We calculate the density of states near the Fermi level, distance to the site's neighbours and maximum atomic spin moment of 6 point defects in crystals that contain nickel with rev-vdW-DF2, using VASP, and collect the values in the table below.

| crystal | crystal structure | defect | DOS within 0.4 eV of the Fermi level (states/eV per atom) | mean distance to neighbours (Å) | max. spin moment of an atom (μB) |
|---|---|---|---|---|---|
| Ni2SbTe2 | P6_3/mmc | 8.33% Mn | 0.561 | 2.656 | 2.822 |
| NiTeSe | P3m1 | Fe-doped, cell of 27 atoms | 0.556 | 2.455 | 0.567 |
| Co2NiPt | Pmmm | 25% Zn | 1.224 | 2.585 | 1.677 |
| NiTe2 | C2/m | Cr-doped, −0.75% biaxial strain in the (10-10) plane, cell of 24 atoms | 0.517 | 2.652 | 2.700 |
| NiO | rock salt | Sb-doped, cell of 32 atoms | 0.664 | 2.073 | 1.390 |
| NiPtTe2 | R3m | 25% Fe, +1% biaxial strain in the (0001) plane | 0.628 | 2.579 | 2.334 |

- Ni2SbTe2 with 8.33% Mn has the largest distance to the site's neighbours in the table, at 2.656 Å, and Sb-doped NiO the smallest, at 2.073 Å.
- In general, the maximum atomic spin moment rises with the distance to the site's neighbours, although not in every case.
- Counter to this tendency, the maximum atomic spin moment of Fe-doped NiTeSe (0.567 μB) is smaller than that of Sb-doped NiO (1.390 μB), even though the distance to the site's neighbours of Fe-doped NiTeSe is larger (2.455 Å vs 2.073 Å).